The following table holds calculated values. It gives the band gaps for 9 crystals that contain antimony. The calculations used r2SCAN in VASP 6.6.1. The crystal structures had been relaxed beforehand with a different method, PBEsol. The column for mean atomic mass needs no calculation. It is taken from the chemical formula.

| crystal | band gap (eV) | mean atomic mass (u) |
|---|---|---|
| PbSbClO2 (Cmcm) | 2.3 | 79 |
| B4Sb3P (P-43m) | 0.9 | 55 |
| AlGa3Sb2As2 (P-4m2) | 0.8 | 79 |
| Al3Ga3Sb5P (Cm) | 0.6 | 77 |
| Sr2SbF (P4/mmm) | 0.3 | 79 |
| Mg4Ag4Sb3As (P-43m) | 0.0 | 81 |
| ScGe2SbTe2 (P4mm) | 0.0 | 95 |
| InNi2Sb (Pmn2_1) | 0.0 | 88 |
| LaYSb2Te2 (P4mm) | 0.0 | 121 |

Crystals with a higher mean atomic mass mostly have a smaller band gap. PbSbClO2 and Al3Ga3Sb5P go against this tendency. The mean atomic mass of PbSbClO2 is higher, at 79 u against 77 u. Yet its band gap is larger, at 2.3 eV against 0.6 eV.